Shear modulus, mean nearest-neighbour distance and longitudinal speed of sound of crystals of three elements

For 10 crystals of three elements, the table gives the shear modulus, mean nearest-neighbour distance and longitudinal speed of sound. These are calculated values, obtained with MACE-MPA-0 in MACE. Note the difference in origin: the mean atomic mass follows from the formula, while the other values were calculated.

```
crystal            shear modulus (GPa)  mean atomic mass (u)  mean nearest-neighbour distance (Å)  longitudinal speed of sound (km/s)
CsNa2Bi (Heusler)                10.14                    97                                 3.58                                 2.7
Cd4HgS5 (R3m)                    14.42                    81                                 2.57                                 3.7
Zn3Te2Se (Imm2)                  22.16                    88                                 2.56                                 3.8
LiYCu4 (F-43m)                   30.93                    58                                 2.67                                 4.3
CoCuW6 (Pm-3)                   106.81                   153                                 2.50                                 4.8
CoCuS2 (R-3m)                    34.02                    47                                 2.19                                 5.1
NbReW (Cmme)                    128.75                   154                                 2.71                                 5.7
MnCo2B (Pnma)                    97.98                    46                                 2.08                                 6.3
GaFe3Co4 (P4/mmm)               105.55                    59                                 2.47                                 6.4
ZrAl2O5 (Cmcm)                   72.43                    28                                 1.90                                 7.9
```

On the whole, the longitudinal speed of sound is higher where the shear modulus is higher, although this is a tendency and not a strict rule. One exception: CoCuW6 has a higher shear modulus than ZrAl2O5 (106.81 GPa against 72.43 GPa), while its longitudinal speed of sound is lower (4.8 km/s against 7.9 km/s). A further exception is found for NbReW and GaFe3Co4. The shear modulus of NbReW is higher (128.75 GPa against 105.55 GPa), but its longitudinal speed of sound of 5.7 km/s is lower than the 6.4 km/s of GaFe3Co4. The longitudinal speed of sound ranges from 2.7 km/s for CsNa2Bi up to 7.9 km/s for ZrAl2O5.